## Sheets that contain tellurium: band gap and electron affinity

I ran 7 sheets that contain tellurium through VASP 6.6.1 at the r2SCAN level. The table gives their band gap and electron affinity. The structures were relaxed first, with PBEsol. These calculations used them as they were.

<table>
<tr><th>crystal</th><th>band gap (eV)</th><th>electron affinity (eV)</th></tr>
<tr><td>GeTe</td><td>0.63</td><td>3.4</td></tr>
<tr><td>InTe</td><td>2.00</td><td>3.7</td></tr>
<tr><td>MoTe2</td><td>1.31</td><td>3.7</td></tr>
<tr><td>SbAsTe2Se</td><td>0.92</td><td>4.0</td></tr>
<tr><td>CrGeTe3</td><td>0.52</td><td>4.5</td></tr>
<tr><td>GeSnSb4Te4Se4</td><td>0.34</td><td>4.6</td></tr>
<tr><td>As4Te3S3</td><td>0.23</td><td>4.6</td></tr>
</table>

Of all these crystals, InTe has the largest band gap and As4Te3S3 the smallest. The values are 2.00 eV and 0.23 eV. Crystals with a larger electron affinity mostly have a smaller band gap. It's a tendency, not a rule. InTe and GeTe go against this. InTe has the larger electron affinity of the two (3.7 eV against 3.4 eV), but its band gap is larger: 2.00 eV against 0.63 eV. The mean band gap is 0.50 eV for the 3 crystals that contain germanium. For all others it is 1.11 eV.